### Table of elastic constant C33 and transverse speed of sound for crystals that contain titanium

Below are the elastic constant C33 and transverse speed of sound of 19 crystals that contain titanium. All values come from PET-OMat-S calculations run in UPET.

| crystal | structure | C33 (GPa) | transverse speed of sound (km/s) |
|---|---|---|---|
| HfTiMoN3 | P3m1 | 356.88 | 2.984 |
| HfTi2CN2 | P-3m1 | 448.82 | 4.481 |
| TiO2 | rutile | 466.64 | 5.172 |
| HfTi2V2N5 | R-3m | 418.52 | 4.311 |
| TiNb6N7 | R-3m | 324.21 | 3.255 |
| Hf5Ti3C4 | P3m1 | 215.08 | 2.658 |
| TiInAs2 | P3m1 | 51.34 | 1.284 |
| ZrTiVC2 | R3m | 287.27 | 3.447 |
| TiGaNiRu | P4mm | 301.47 | 3.036 |
| TiNb2Cu6Pt | P4mm | 167.00 | 2.207 |
| TiCoRuW | P4mm | 302.50 | 2.655 |
| TiVC | P3m1 | 335.27 | 3.419 |
| HfTiNbN3 | I4mm | 456.07 | 3.606 |
| TiNb2MoN4 | P3m1 | 705.66 | 5.109 |
| Ti2PN | R-3m | 313.43 | 4.693 |
| TiFe2RuO6 | R3 | 222.84 | 3.406 |
| TiV3W8 | P-4m2 | 283.45 | 2.314 |
| TiNbC2 | P4/mmm | 561.33 | 5.243 |
| Ti2TaWN2 | P4mm | 228.70 | 2.911 |

Across the table, the transverse speed of sound tends to be higher in crystals whose elastic constant C33 is higher. Compare HfTiMoN3 and ZrTiVC2: the elastic constant C33 is 356.88 GPa for HfTiMoN3 and 287.27 GPa for ZrTiVC2, while the transverse speed of sound is 2.984 km/s and 3.447 km/s. So the crystal with the higher elastic constant C33 here has the lower transverse speed of sound. TiCoRuW and TiFe2RuO6 also break the tendency: TiCoRuW has the higher elastic constant C33 (302.50 GPa against 222.84 GPa), yet its transverse speed of sound is lower (2.655 km/s against 3.406 km/s). The elastic constant C33 is highest for TiNb2MoN4 (705.66 GPa) and lowest for TiInAs2 (51.34 GPa).